For each of 14 crystals that contain barium, the table lists the formation energy and density. These are computed values, obtained with r2SCAN+rVV10 as implemented in the unnamed plane-wave code.

| crystal | formation energy (eV/atom) | density (g/cm³) |
|---|---|---|
| BaSr3Si8 (R32) | −0.451 | 3.7 |
| BaSrSi4 (C222_1) | −0.455 | 3.9 |
| BaMg2As2 (P-3m1) | −1.153 | 4.2 |
| BaSrNi2S6 (P-6m2) | −1.156 | 4.3 |
| BaPbO2 (R-3m) | −1.615 | 6.6 |
| BaSrCa2Sb2O (I4mm) | −1.918 | 4.6 |
| Ba2TiPbO6 (Amm2) | −2.724 | 7.2 |
| BaMoO4 (I4_1/a) | −2.792 | 5.0 |
| Ba2TaBiO6 (Fm-3m) | −2.821 | 8.0 |
| BaTi2PbO6 (P4/mmm) | −3.038 | 7.2 |
| BaSrZrSnO6 (F-43m) | −3.113 | 6.3 |
| BaHf2PbO6 (P4/mmm) | −3.252 | 9.3 |
| Ba3Sc2O6 (I4/mmm) | −3.398 | 5.4 |
| Ba2CaTi3O9 (P-3m1) | −3.468 | 5.5 |

The highest density in the table belongs to BaHf2PbO6, at 9.3 g/cm³. The lowest belongs to BaSr3Si8, at 3.7 g/cm³. In most cases, the crystals with a higher formation energy are those with a lower density. One exception is Ba2TaBiO6. Its formation energy is higher than that of Ba2CaTi3O9 (−2.821 eV/atom against −3.468 eV/atom), and still its density, at 8.0 g/cm³, is higher than that of Ba2CaTi3O9, at 5.5 g/cm³. Likewise, Ba2TiPbO6 does not follow the tendency when set beside Ba3Sc2O6. Although Ba2TiPbO6 has a higher formation energy than Ba3Sc2O6 (−2.724 eV/atom and −3.398 eV/atom), its density is higher, at 7.2 g/cm³ against 5.4 g/cm³ for Ba3Sc2O6. If we separate the 4 crystals that contain lead from the rest, their mean density is 7.6 g/cm³, against 5.1 g/cm³ for the rest. The formation energy hardly differs between BaMoO4 (−2.792 eV/atom) and Ba2TaBiO6 (−2.821 eV/atom), while the density does: 5.0 g/cm³ for BaMoO4, 8.0 g/cm³ for Ba2TaBiO6.